All values in the table were calculated with PET-OMat-S+D3(BJ) using UPET. They cover the outward shift of the neighbours and maximum shift of a host atom of 19 point defects in crystals that contain cadmium.

```
crystal      crystal structure                                                                                              defect  mean outward shift of neighbours (Å)  max. shift of a host atom (Å)
Zn3Cd3Te5Se               P3m1                                         Te-on-Zn antisite (next to 1 Se and 3 Te), cell of 36 atoms                                 0.300                           0.49
KCd4P3                    R-3m            P-on-Cd antisite (3-fold site), −3% biaxial strain in the (0001) plane, cell of 32 atoms                                -0.191                           0.25
CdHg3I8                  P-42m                                                 I vacancy (next to 1 Cd and 1 Hg), cell of 23 atoms                                 0.479                           2.05
Cd3Te2Se                  P3m1                                                                 Cd-on-Se antisite, cell of 24 atoms                                 0.167                           0.34
Cd3HgTe4                    Pm                                                   Hg-on-Cd antisite (site 2 of 3), cell of 32 atoms                                 0.009                           0.01
MgCd4Te4S                   Cm                                                          Cd vacancy (site 1 of 4), cell of 29 atoms                                -0.370                           0.48
CdHg3Te4                 P-43m                                                                        Hg vacancy, cell of 31 atoms                                -0.397                           0.40
Mg3CdS4                  Pm-3m                                                          S vacancy (next to 6 Mg), cell of 31 atoms                                -0.043                           0.04
Zn2CdSe3                  P3m1                                                   Cd-on-Zn antisite (site 4 of 4), cell of 48 atoms                                 0.137                           0.15
Zn5CdS6                   P3m1                                                           S vacancy (site 2 of 6), cell of 47 atoms                                -0.227                           0.63
CdSnO3                     R32                                                                        Sn vacancy, cell of 29 atoms                                 0.191                           0.24
Cd5HgS6                     Cm                                                          Cd vacancy (site 1 of 5), cell of 23 atoms                                -0.128                           0.19
MgZnCd2S4                   Pm  S vacancy (next to 1 Cd, 1 Mg and 2 Zn), −1.2% biaxial strain in the (001) plane, cell of 31 atoms                                -0.206                           1.01
Li4CdP2                   R-3m                                                          Li vacancy (6-fold site), cell of 27 atoms                                -0.064                           0.20
Cd5Se2S3                   R3m                                                          Cd vacancy (site 2 of 5), cell of 29 atoms                                -0.180                           0.46
CdSnCl6                      –                                                          Cl-on-Sn antisite, sheet, cell of 32 atoms                                 0.077                           0.26
Cd2SeS                   P-4m2                                                                  S-on-Se antisite, cell of 32 atoms                                -0.087                           0.09
ZrCdSb2                   P3m1                                                          Sb vacancy (8-fold site), cell of 35 atoms                                -0.304                           0.81
CdGeAs2                  I-42d                                                                 Ge-on-As antisite, cell of 32 atoms                                -0.035                           0.06
```

No systematic dependence of the maximum shift of a host atom on the outward shift of the neighbours is apparent. In the table, the Hg-on-Cd antisite in Cd3HgTe4 has the smallest maximum shift of a host atom, 0.01 Å, and the I vacancy in CdHg3I8 the largest, 2.05 Å.